### Films that contain selenium: surface energy and minimum direct gap

Using VASP 6.6.1 at the PBE level, we calculated the surface energy and minimum direct gap of 11 films that contain selenium. The values are listed below.

| crystal | crystal structure | film | surface energy (J/m²) | minimum direct gap (eV) |
|---|---|---|---|---|
| Nb2Se3(010) | P2_1/m | 5.2 Å | 0.66 | 0.30 |
| Sb4Te3Se3(110) | C2/m | 14.0 Å | 0.17 | 0.63 |
| CdHg4Se5(100) | I-4m2 | 6.6 Å | 0.18 | 0.71 |
| Pb6SeS5(10-10) | P-3m1 | 3.7 Å | 0.37 | 1.03 |
| GeSe2(110) | I-42d | 15.0 Å | 0.39 | 1.41 |
| Cd4Te3Se(010) | Cm | 9.2 Å | 0.17 | 1.48 |
| Sn2SeS(11-20) | R-3m | 4.2 Å | 0.10 | 1.51 |
| ZnCdSe2(11-20) | R3m | 6.3 Å | 0.28 | 1.63 |
| Zn2Cd3Se3S2(010) | Cm | 8.3 Å | 0.29 | 1.64 |
| ZnSe(11-20) | wurtzite | 8.1 Å | 0.26 | 2.07 |
| CaSe(001) | rock salt | 8.8 Å | 0.37 | 2.28 |

In this table there is no clear relation between the surface energy and the minimum direct gap. Of the crystals in the table, Nb2Se3(010) has the highest surface energy (0.66 J/m²) and Sn2SeS(11-20) the lowest surface energy (0.10 J/m²).